# Transverse speed of sound, shear modulus and effective electron mass across crystals of four elements

I ran PBEsol calculations in the unnamed plane-wave code for 19 crystals of four elements, and the table collects their transverse speed of sound, shear modulus and effective electron mass.

| crystal | structure | transverse speed of sound (km/s) | shear modulus (GPa) | electron mass (mₑ) |
|---|---|---|---|---|
| Cs2PtClF5 | I4mm | 1.2 | 7 | 1.79 |
| Cs2PtCl5F | I4mm | 1.2 | 7 | 0.98 |
| NaLiAl2Se4 | C222_1 | 1.6 | 9 | 0.25 |
| Sc2CuAgS4 | I-42m | 1.6 | 10 | 1.34 |
| Mg3Zn2Hg3Se8 | Cmm2 | 1.7 | 17 | 0.07 |
| LiAgB2Te4 | I-4 | 1.9 | 22 | 0.75 |
| CaMgBiF | P4/nmm | 2.0 | 22 | 0.22 |
| BaLi2GeSe4 | I-42m | 2.0 | 19 | 0.37 |
| Zn4SiSnO8 | I-4 | 2.5 | 31 | 0.26 |
| Zn2GaAgS4 | I-42m | 2.5 | 28 | 0.15 |
| ScInCu2O4 | C2/m | 2.7 | 39 | 0.51 |
| CaTi2PbO6 | P4mm | 2.9 | 49 | 0.71 |
| Al3GaInAs5 | R3m | 2.9 | 37 | 0.06 |
| AlGa2In3P6 | P3m1 | 3.0 | 38 | 0.18 |
| SiSnN2O | Cc | 3.4 | 49 | 0.40 |
| AlGa2InO6 | Cm | 3.4 | 65 | 0.25 |
| ScGaIn2O6 | R3 | 3.4 | 75 | 0.29 |
| Mg2TaSb3O12 | Cmm2 | 3.9 | 95 | 0.40 |
| NbAl2SbO8 | Cm | 4.0 | 76 | 0.60 |

- I see a general tendency for a higher shear modulus to go with a higher transverse speed of sound.
- LiAgB2Te4 does not fit the trend. Compared with BaLi2GeSe4, its shear modulus is higher (22 GPa against 19 GPa), while its transverse speed of sound is lower (1.9 km/s against 2.0 km/s).
- Of the entries, 8 contain oxygen. Their mean shear modulus is 60 GPa, while the other crystals come to 20 GPa.